Ionisation energy, electron affinity and band gap of films with (11-20) faces that contain nitrogen: calculated values

For 8 films with (11-20) faces that contain nitrogen, the ionisation energy, electron affinity and band gap were calculated with VASP 6.6.1 at the LDA level. The results are given in the table. The geometries used were obtained from a preceding relaxation with PBE.

| crystal | crystal structure | film | ionisation energy (eV) | electron affinity (eV) | band gap (eV) |
|---|---|---|---|---|---|
| B2PN(11-20) | R3m | 7.3 Å | 5.26 | 5.113 | 0.148 |
| Ga2AsN(11-20) | R3m | 7.3 Å | 5.16 | 4.716 | 0.441 |
| ScAlInN3(11-20) | P3m1 | 9.4 Å | 4.86 | 4.495 | 0.361 |
| ZnSiN2(11-20) | P3m1 | 9.2 Å | 5.49 | 4.457 | 1.035 |
| GaAlN2(11-20) | P3m1 | 9.5 Å | 6.12 | 3.947 | 2.173 |
| Sc3InN4(11-20) | R-3m | 8.1 Å | 4.07 | 3.605 | 0.460 |
| AlN(11-20) | wurtzite | 6.3 Å | 6.13 | 3.389 | 2.739 |
| ScAlN2(11-20) | P3m1 | 10.0 Å | 4.59 | 2.401 | 2.186 |

The electron affinity and the band gap are found to change in opposite directions in most cases. A departure from this tendency is seen for Ga2AsN(11-20) and ScAlInN3(11-20). Although the electron affinity of Ga2AsN(11-20) (4.716 eV) is larger than that of ScAlInN3(11-20) (4.495 eV), its band gap is larger, at 0.441 eV against 0.361 eV. The largest band gap in the table is found for AlN(11-20) (2.739 eV), and the smallest for B2PN(11-20) (0.148 eV). A mean band gap of 1.865 eV is obtained for the 4 crystals that contain aluminium, compared with 0.521 eV for the rest.